Point defects in crystals that contain tungsten: calculated change in volume per atom and distance to the site's neighbours

All values of change in volume per atom and distance to the site's neighbours in the table refer to 20 point defects in crystals that contain tungsten and were computed with MACE 0.3.16 at the MACE-MPA-0 level.

| crystal | crystal structure | defect | change in volume (%) | mean distance to neighbours (Å) |
|---|---|---|---|---|
| WO3 | P4/nmm | 12.5% Hf | 1.9 | 2.0344 |
| Zn6WTeN8 | Pm | 6.25% C | 0.5 | 2.0364 |
| HfTi2WO8 | Cmm2 | Sc-doped, cell of 24 atoms | 1.5 | 2.1073 |
| TiAl2W3C2 | P3m1 | Ta-doped, cell of 32 atoms | 0.5 | 2.1398 |
| TaWN2 | Pmc2_1 | 12.5% C | 0.7 | 2.2058 |
| Ti3WC4 | R-3m | 25% B | 3.2 | 2.2651 |
| Li2HfWO6 | R3 | Pd-doped, cell of 40 atoms | 2.6 | 2.2973 |
| WB2 | P6_3/mmc | 6.25% Ta | 0.2 | 2.3938 |
| TaWMo2P4 | Amm2 | 12.5% S | 0.1 | 2.4738 |
| NbWSi4 | C2/m | Re-doped, cell of 36 atoms | −1.2 | 2.6345 |
| CrWSi2Ge2 | Amm2 | Ga-doped, cell of 36 atoms | 0.8 | 2.6911 |
| ReW6 | C2/m | 4.17% V | −0.5 | 2.7140 |
| W3Mo2 | Fmmm | 16.7% Nb | 1.3 | 2.7704 |
| NbW4 | R-3m | 25% Ta | 0.0 | 2.7821 |
| Nb2W3Mo2 | Fmm2 | 25% Ta | 0.9 | 2.7840 |
| NbCo4W | F-43m | Fe-doped, cell of 24 atoms | −0.1 | 2.7875 |
| WSiGe | I4mm | Bi-doped, cell of 27 atoms | 2.5 | 2.7922 |
| WMoN2 | P-6m2 | 11.1% Sn | 8.0 | 2.7942 |
| Ti2WMoSi4 | Pmm2 | 12.5% Ge, +1.5% biaxial strain in the (001) plane | 2.7 | 2.8266 |
| Hf3W3Sb2 | R32 | 25% Ge | −1.7 | 2.8720 |

Comparing the distance to the site's neighbours with the change in volume per atom, we find no clear trend in this table. For the 3 crystals that contain oxygen, the mean distance to the site's neighbours amounts to 2.1463 Å, whereas the other crystals have a mean of 2.5861 Å.